## Table of defect formation energy, density of states near the Fermi level, maximum shift of a host atom and outward shift of the neighbours: carbon vacancies

The table lists the defect formation energy, density of states near the Fermi level, maximum shift of a host atom and outward shift of the neighbours of 9 carbon vacancies, calculated with r2SCAN in the unnamed code.

| crystal | crystal structure | defect | defect formation energy (eV) | DOS within 0.4 eV of the Fermi level (states/eV per atom) | max. shift of a host atom (Å) | mean outward shift of neighbours (Å) |
|---|---|---|---|---|---|---|
| GeC | Imm2 | C vacancy (site 1 of 3), cell of 29 atoms | 0.82 | 0.23 | 1.63 | 0.21 |
| WSiC2 | R3m | C vacancy (3-fold site), cell of 27 atoms | 1.21 | 0.30 | 0.53 | -0.18 |
| Zr3HfCN3 | Amm2 | C vacancy, cell of 31 atoms | 2.24 | 0.29 | 0.11 | 0.07 |
| ZrHf2TiC2N2 | P4/mmm | C vacancy, cell of 31 atoms | 1.97 | 0.29 | 0.11 | 0.07 |
| ZrHf3C4 | Pmmm | C vacancy (site 1 of 3), cell of 31 atoms | 1.58 | 0.17 | 0.09 | 0.08 |
| Nb6BC3 | Amm2 | C vacancy (next to 1 B), cell of 29 atoms | 1.16 | 0.38 | 0.08 | -0.02 |
| Hf3CN2 | Immm | C vacancy, cell of 29 atoms | 2.48 | 0.26 | 0.08 | 0.07 |
| Ti8C5 | R-3m | C vacancy (site 3 of 3), cell of 25 atoms | 0.02 | 0.55 | 0.08 | 0.07 |
| Hf2TaNbC4 | C2/m | C vacancy (site 4 of 4), cell of 31 atoms | 1.45 | 0.28 | 0.07 | 0.06 |

The density of states near the Fermi level is highest for the C vacancy in Ti8C5, at 0.55 states/eV per atom, and lowest for the C vacancy in ZrHf3C4, at 0.17 states/eV per atom. Where the outward shift of the neighbours is larger, the density of states near the Fermi level tends to be lower. The C vacancy in Ti8C5 goes against this: its outward shift of the neighbours is larger than that of the C vacancy in Hf2TaNbC4 (0.07 Å against 0.06 Å), yet its density of states near the Fermi level is higher (0.55 states/eV per atom against 0.28 states/eV per atom). The 5 crystals that contain hafnium average 0.26 states/eV per atom in density of states near the Fermi level, the others 0.36 states/eV per atom. All defects are neutral. Energies refer to exchange of atoms with the pure elements.